## Electron affinity, ionisation energy and band gap of sheets that contain selenium

Calculated electron affinity, ionisation energy and band gap are given for 6 sheets that contain selenium. The calculations were done with LAK in VASP. For the structures, an earlier relaxation with r2SCAN+D3(BJ) was used.

```json
[
  {"crystal": "ZrPtSn2Se8", "form": "2 layers", "electron affinity (eV)": 5.274, "ionisation energy (eV)": 6.1, "band gap (eV)": 0.863},
  {"crystal": "ZrSeS", "form": "2 layers", "electron affinity (eV)": 5.210, "ionisation energy (eV)": 6.3, "band gap (eV)": 1.040},
  {"crystal": "Sn2Se3S", "form": "single layer", "electron affinity (eV)": 5.016, "ionisation energy (eV)": 6.4, "band gap (eV)": 1.386},
  {"crystal": "ZrHf4Se10", "form": "single layer", "electron affinity (eV)": 4.879, "ionisation energy (eV)": 6.0, "band gap (eV)": 1.077},
  {"crystal": "W2TeSe3", "form": "2 layers", "electron affinity (eV)": 3.865, "ionisation energy (eV)": 5.3, "band gap (eV)": 1.394},
  {"crystal": "GaSe", "form": "parallel, Se over Ga", "electron affinity (eV)": 3.381, "ionisation energy (eV)": 5.8, "band gap (eV)": 2.400}
]
```

A tendency is seen between band gap and electron affinity. Where the band gap is larger, the electron affinity is mostly smaller. One exception is Sn2Se3S compared with ZrHf4Se10: Sn2Se3S has the larger band gap of the two (1.386 eV against 1.077 eV), yet its electron affinity is larger (5.016 eV against 4.879 eV).

Compare Sn2Se3S and W2TeSe3. Their band gap is close (1.386 eV, 1.394 eV). Their electron affinity clearly differs (5.016 eV, 3.865 eV). If only the 3 crystals that contain zirconium are taken, the mean band gap is 0.993 eV. For the others, the mean is 1.727 eV.